## Computed change in volume per atom and substitution energy of zinc-doped crystals

The table below gives the change in volume per atom and substitution energy of 7 zinc-doped crystals, all calculated with SevenNet-l3i5 in SevenNet.

```
crystal   crystal structure                                                             defect  change in volume (%)  substitution energy (eV)
AlGa2As3              I-4m2                                         Zn-doped, cell of 30 atoms                  -0.2                     0.231
Ti2Ag                I4/mmm                                         Zn-doped, cell of 27 atoms                  -0.5                    -0.203
AlInP2                  R3m                                         Zn-doped, cell of 28 atoms                  -1.8                    -0.004
Au                      fcc                                         Zn-doped, cell of 27 atoms                  -0.9                    -0.652
CaLiP                 P-62m                                         Zn-doped, cell of 27 atoms                  -0.4                     0.565
GaCuTe2               I-42d  Zn-doped, +2% biaxial strain in the (001) plane, cell of 32 atoms                   0.7                    -0.474
CuAu2                 P-3m1                                         Zn-doped, cell of 27 atoms                   0.4                    -0.591
```

Of the crystals in the table, Zn-doped CaLiP has the highest substitution energy, 0.565 eV, and Zn-doped Au the lowest substitution energy, -0.652 eV. For this set, the substitution energy and the change in volume per atom appear unrelated.

All defects here are neutral. Their energies refer to atoms exchanged with the pure elements.